Values of change in volume per atom, density of states near the Fermi level and maximum atomic spin moment for 13 point defects in crystals that contain platinum are given below. They were computed with VASP 6.6.1 using r2SCAN.

```
crystal,crystal structure,defect,change in volume (%),DOS within 0.4 eV of the Fermi level (states/eV per atom),max. spin moment of an atom (μB)
MnPt5P,P4/mmm,"Au-doped, cell of 28 atoms",0.727,0.4,4.212
Cu2AgPt,Pmm2,12.5% Mn,1.379,0.3,4.053
MnPt3,Cu3Au type,25% Co,-0.672,0.8,4.036
Mn2Ni5Pt,P4/mmm,5% Cu,0.319,0.6,3.736
AuPt3,Cu3Au type,"Fe-doped, cell of 32 atoms",-0.913,0.9,3.572
Fe3Ni5Pt4,Pmmm,12.5% Zn,-0.845,0.6,3.356
Fe2Co3Pt3,P-4m2,25% Cu,0.174,0.6,3.271
Fe2CoPt,P-6m2,25% Al,-2.203,0.8,3.038
CoNiPt,P3m1,25% Pd,3.119,0.9,2.089
Co3Ni3Pt2,P4mm,16.7% Zn,1.200,0.9,2.057
CoNiPt2Si2,R3m,25% Zn,2.158,0.5,1.236
Pt,fcc,12.5% Ni,-2.984,1.3,1.111
Ni3Pt,Cu3Au type,"Pd-doped, cell of 32 atoms",1.260,1.2,0.878
```

Of all entries, Au-doped MnPt5P has the largest maximum atomic spin moment, at 4.212 μB, and Pd-doped Ni3Pt the smallest, at 0.878 μB. Crystals with a higher density of states near the Fermi level tend to have a smaller maximum atomic spin moment.

Fe-doped AuPt3 and CoNiPt2Si2 with 25% Zn do not follow this tendency. The density of states near the Fermi level of Fe-doped AuPt3 is higher (0.9 states/eV per atom vs. 0.5 states/eV per atom), yet its maximum atomic spin moment is larger than that of CoNiPt2Si2 with 25% Zn (3.572 μB vs. 1.236 μB). For the 3 entries that contain manganese, the mean maximum atomic spin moment is 3.995 μB. It is 2.466 μB for all other entries.